## Computed mean nearest-neighbour distance and formation energy for crystals of space group C2/m

Here we look at 8 crystals of space group C2/m. For each one, PBEsol calculations in SIESTA gave the mean nearest-neighbour distance and formation energy shown in the table.

| crystal | mean nearest-neighbour distance (Å) | formation energy (eV/atom) |
|---|---|---|
| Si3SnO8 | 1.8115 | −2.39 |
| In2Ge2O7 | 1.8457 | −1.61 |
| Na2HfCoO4 | 2.1560 | −2.22 |
| ZrHf5C6 | 2.3074 | −1.05 |
| CoNi5 | 2.4411 | 0.00 |
| Li4NiPdAs4 | 2.5246 | −0.44 |
| CoPd5 | 2.6795 | 0.03 |
| Na2MgSnSe4 | 2.7652 | −0.96 |

Where the mean nearest-neighbour distance is larger, the formation energy is usually higher too. Not every pair follows this. For Na2MgSnSe4 and CoNi5 the mean nearest-neighbour distance is 2.7652 Å and 2.4411 Å, and the formation energy is −0.96 eV/atom and 0.00 eV/atom, so Na2MgSnSe4 has the larger mean nearest-neighbour distance but the lower formation energy. Na2MgSnSe4 has the largest mean nearest-neighbour distance, 2.7652 Å, and Si3SnO8 the smallest, 1.8115 Å.